# Films with (001) faces: mean nearest-neighbour distance and surface energy

The table below gives mean nearest-neighbour distance and surface energy for 12 films with (001) faces, calculated with MACE-MPA-0 using MACE.

```
crystal,crystal structure,film,mean nearest-neighbour distance (Å),surface energy (J/m²)
CoRu(001),P2/m,6.4 Å,2.53,2.15
ScTaO4(001),C2/m,6.5 Å,1.94,0.61
MnAlGe(001),P4/nmm,11.7 Å,2.55,1.36
AuSb2(001),Pa-3,10.2 Å,2.75,0.35
Mg4Ni3(001),C2/m,16.0 Å,2.51,1.06
BaSi(001),Cmcm,4.1 Å,2.75,0.43
NiSi(001),P2_13,4.5 Å,2.30,1.18
PdSb2(001),C2/c,12.0 Å,2.66,0.56
CoCu5(001),P2/m,6.2 Å,2.52,1.26
CsI3(001),Pnma,15.7 Å,3.16,0.07
Sr5TeSe4(001),I4/m,6.3 Å,3.11,0.31
TiB(001),Pnma,6.8 Å,2.02,3.01
```

The mean nearest-neighbour distance ranges from 1.94 Å for ScTaO4(001) to 3.16 Å for CsI3(001). Across the table, a larger mean nearest-neighbour distance tends to go with a lower surface energy. CoRu(001) and ScTaO4(001) go against this tendency. CoRu(001) has the larger mean nearest-neighbour distance of the two (2.53 Å against 1.94 Å), yet its surface energy (2.15 J/m²) is higher than that of ScTaO4(001) (0.61 J/m²).